The mean nearest-neighbour distance, ionisation energy, band gap and electron affinity of films with (001) faces

Using LDA in SIESTA, the mean nearest-neighbour distance, ionisation energy, band gap and electron affinity were calculated for 6 films with (001) faces, and these values make up the table below.

```
crystal         crystal structure                     film  mean nearest-neighbour distance (Å)  ionisation energy (eV)  band gap (eV)  electron affinity (eV)
ZnF2(001)                  rutile                    4.7 Å                               1.8628                    7.74           4.31                     3.4
Mg2Zn3F10(001)                  –   8 Å, Mg at the surface                               1.9365                    7.09           4.44                     2.6
SiO2(001)                  rutile                    6.7 Å                               1.6969                    7.00           2.30                     4.7
NaCl(001)                       –  14 Å, Na at the surface                               2.7124                    6.55           5.07                     1.5
MgZnO2(001)                     –  12 Å, Zn at the surface                               2.0431                    5.73           1.32                     4.4
MgO(001)                rock salt                    6.3 Å                               2.0811                    5.39           3.90                     1.5
```

There is a tendency in the table for a larger electron affinity to go together with a smaller band gap, even if not every crystal fits it. Not all crystals fit this pattern, as the case of Mg2Zn3F10(001) and MgO(001) shows: the electron affinity of Mg2Zn3F10(001) is larger (2.6 eV against 1.5 eV), while its band gap is larger (4.44 eV against 3.90 eV).